Fermi velocity and density of states near the Fermi level of crystals of three elements

Using Quantum ESPRESSO at the LDA level, we calculated the Fermi velocity and density of states near the Fermi level of 10 crystals of three elements. The values are listed below. Structural relaxation was done beforehand, with r2SCAN. Unlike the other columns, the mean atomic mass was not calculated. It is fixed by the formula of each crystal.

| crystal | mean Fermi velocity (×10⁵ m/s) | DOS within 0.2 eV of the Fermi level (states/eV per atom) | mean atomic mass (u) |
|---|---|---|---|
| Pt2SeS (P4/mmm) | 10.56 | 0.5 | 125 |
| Pt2SeO (P4/mmm) | 7.16 | 0.6 | 121 |
| CoPdSn2 (P-3m1) | 6.17 | 0.6 | 101 |
| CoAuSn2 (P-3m1) | 6.15 | 0.6 | 123 |
| Zn2InN (R-3m) | 5.91 | 0.3 | 65 |
| CoCuSn2 (P-3m1) | 5.65 | 0.6 | 90 |
| CoAgSn2 (P-3m1) | 5.30 | 0.7 | 101 |
| Nb2AsP (Imm2) | 3.07 | 0.2 | 73 |
| TiAlCo2 (P4/mmm) | 2.79 | 0.7 | 48 |
| AlCoAg (half-Heusler) | 1.68 | 1.9 | 65 |

On the whole, the mean atomic mass is higher where the Fermi velocity is higher. Compare Zn2InN with CoAgSn2: Zn2InN has the higher Fermi velocity (5.91 ×10⁵ m/s against 5.30 ×10⁵ m/s) but the lower mean atomic mass (65 u against 101 u). The Fermi velocity does not change in one direction along the series CoCuSn2 5.65 ×10⁵ m/s, CoAgSn2 5.30 ×10⁵ m/s, CoAuSn2 6.15 ×10⁵ m/s, even though only one element is replaced down its group.